**Calculated mean nearest-neighbour distance, Young's modulus, elastic constant C13 and elastic constant C11 of crystals that contain arsenic**

Using Quantum ESPRESSO 7.5, we computed the mean nearest-neighbour distance, Young's modulus, elastic constant C13 and elastic constant C11 of 8 crystals that contain arsenic at the PBEsol level. The results are listed in the table. Whether all of these crystals can actually be made is not something these calculations can show, and some are known only on paper.

| crystal | structure | mean nearest-neighbour distance (Å) | Young's modulus (GPa) | C13 (GPa) | C11 (GPa) |
|---|---|---|---|---|---|
| Al3Sb2As | P3m1 | 2.568 | 80.34 | 31.7 | 105.2 |
| Y4AsPS3 | P-6m2 | 2.707 | 85.23 | 33.6 | 121.6 |
| In2BAsP2 | I-4m2 | 2.331 | 86.03 | 62.0 | 121.0 |
| AlB2AsP2 | P3m1 | 2.068 | 129.34 | 98.5 | 175.0 |
| B2AsN | P-4m2 | 1.771 | 413.46 | 105.7 | 443.9 |
| MgAs2O6 | P4_2/mnm | 1.860 | 273.88 | 117.1 | 243.3 |
| WAs | I4_1md | 2.546 | 230.80 | 172.8 | 334.3 |
| Nb2AsC | P6_3/mmc | 2.323 | 332.00 | 176.0 | 359.7 |

Among the crystals considered, Y4AsPS3 has the largest mean nearest-neighbour distance (2.707 Å), whereas B2AsN has the smallest mean nearest-neighbour distance (1.771 Å). For the majority of entries, a crystal whose Young's modulus is higher than that of another has a smaller mean nearest-neighbour distance. This trend is not without exceptions. Y4AsPS3 has a higher Young's modulus than Al3Sb2As (85.23 GPa against 80.34 GPa), yet its mean nearest-neighbour distance is larger (2.707 Å against 2.568 Å).